**Results for point defects in crystals that contain cadmium: change in volume per atom and distance to the site's neighbours**

The following table gives 16 point defects in crystals that contain cadmium together with their change in volume per atom and distance to the site's neighbours, as obtained from LDA calculations run in the unnamed plane-wave code.

| crystal | crystal structure | defect | change in volume (%) | mean distance to neighbours (Å) |
|---|---|---|---|---|
| CdPbTe2 | R-3m | Fe-doped, cell of 28 atoms | -3.359 | 2.794 |
| Be2Cd2HgTe5 | R3m | Cl-doped, cell of 30 atoms | -2.453 | 2.790 |
| Cd2SnO4 | Pbam | Ge-doped, cell of 28 atoms | -2.279 | 1.935 |
| Zn3BeCd4Te8 | Pm | Cu-doped, cell of 32 atoms | -1.219 | 2.529 |
| MgSc4Al2Cd | R-3m | Ag-doped, cell of 32 atoms | -0.438 | 2.891 |
| Cd2AgAu | Heusler | 25% Zn | -0.421 | 2.814 |
| ZnCdSe2 | P3m1 | As-doped, cell of 36 atoms | -0.349 | 2.415 |
| Mg3Cd5Te6Se2 | R3m | Sb-doped, cell of 48 atoms | -0.184 | 2.712 |
| Sr3CdIrO6 | R-3c | Ga-doped, cell of 44 atoms | -0.118 | 2.014 |
| Zn5CdO6 | P3m1 | 5% Mg | 0.050 | 1.954 |
| Cd7Te2S5 | R3m | Bi-doped, cell of 42 atoms | 0.080 | 2.755 |
| ScInCdO4 | R3m | Zr-doped, cell of 28 atoms | 0.166 | 2.161 |
| Mg2ZnCd2HgTe6 | C2 | In-doped, cell of 36 atoms | 0.971 | 2.817 |
| Mg5CdTe6 | C2 | Sb-doped, cell of 36 atoms | 1.182 | 3.013 |
| ZnCdTeSe | R3m | Bi-doped, cell of 28 atoms | 2.918 | 2.947 |
| Mg6CdO7 | R-3m | 4.76% Cl | 5.039 | 2.361 |

We looked for a connection between distance to the site's neighbours and change in volume per atom in these data but found none that is clear. Taking the mean change in volume per atom of the 5 crystals that contain magnesium gives 1.314 %, and the same mean for all the others gives -0.635 %. The change in volume per atom is largest for Mg6CdO7 with 4.76% Cl (5.039 %) and smallest for Fe-doped CdPbTe2 (-3.359 %).